Crystals of space group P6_3/mmc that contain aluminium: volume per atom, formation energy and maximum atomic spin moment

For 18 crystals of space group P6_3/mmc that contain aluminium I have computed the volume per atom, formation energy and maximum atomic spin moment with PBE, using VASP. The results are collected in the table below.

```json
[
  {"crystal": "Y10Al3Fe", "volume per atom (Å³)": 26.9, "formation energy (eV/atom)": -0.22, "max. spin moment of an atom (μB)": 0.00},
  {"crystal": "Ti2Al3Ni", "volume per atom (Å³)": 14.9, "formation energy (eV/atom)": -0.48, "max. spin moment of an atom (μB)": 0.00},
  {"crystal": "Cr3Al9Si", "volume per atom (Å³)": 14.7, "formation energy (eV/atom)": -0.18, "max. spin moment of an atom (μB)": 0.00},
  {"crystal": "Zn6Al4Co3", "volume per atom (Å³)": 13.9, "formation energy (eV/atom)": -0.20, "max. spin moment of an atom (μB)": 0.00},
  {"crystal": "CaAl9Ni", "volume per atom (Å³)": 17.9, "formation energy (eV/atom)": -0.24, "max. spin moment of an atom (μB)": 0.00},
  {"crystal": "Al7In3Co4", "volume per atom (Å³)": 15.3, "formation energy (eV/atom)": -0.26, "max. spin moment of an atom (μB)": 0.00},
  {"crystal": "Hf2Mn3Al", "volume per atom (Å³)": 14.6, "formation energy (eV/atom)": -0.32, "max. spin moment of an atom (μB)": 0.00},
  {"crystal": "Lu2Al3Co", "volume per atom (Å³)": 18.0, "formation energy (eV/atom)": -0.50, "max. spin moment of an atom (μB)": 0.00},
  {"crystal": "Cr3Al6Ga3Si", "volume per atom (Å³)": 14.8, "formation energy (eV/atom)": -0.15, "max. spin moment of an atom (μB)": 0.01},
  {"crystal": "Ce3Al", "volume per atom (Å³)": 25.8, "formation energy (eV/atom)": -0.16, "max. spin moment of an atom (μB)": 0.44},
  {"crystal": "Mn3Al9P", "volume per atom (Å³)": 14.0, "formation energy (eV/atom)": -0.26, "max. spin moment of an atom (μB)": 0.61},
  {"crystal": "CaCrAl9", "volume per atom (Å³)": 18.4, "formation energy (eV/atom)": -0.08, "max. spin moment of an atom (μB)": 1.60},
  {"crystal": "Ca3AlFe2Si3", "volume per atom (Å³)": 20.8, "formation energy (eV/atom)": -0.20, "max. spin moment of an atom (μB)": 1.68},
  {"crystal": "V2Mn2AlB3", "volume per atom (Å³)": 10.7, "formation energy (eV/atom)": -0.32, "max. spin moment of an atom (μB)": 1.74},
  {"crystal": "Ca3Al2FeSi3", "volume per atom (Å³)": 21.6, "formation energy (eV/atom)": -0.30, "max. spin moment of an atom (μB)": 1.75},
  {"crystal": "Lu3AlFe6Ni2", "volume per atom (Å³)": 14.7, "formation energy (eV/atom)": -0.23, "max. spin moment of an atom (μB)": 2.01},
  {"crystal": "Lu2CrAl3", "volume per atom (Å³)": 19.1, "formation energy (eV/atom)": -0.36, "max. spin moment of an atom (μB)": 2.71},
  {"crystal": "Ca3MnAl2Si3", "volume per atom (Å³)": 22.2, "formation energy (eV/atom)": -0.30, "max. spin moment of an atom (μB)": 3.25}
]
```

The volume per atom gives little indication of the maximum atomic spin moment here. The two do not appear to be related in any clear way. The mean volume per atom is 21.0 Å³ for the 4 crystals that contain iron and 16.7 Å³ for all the others.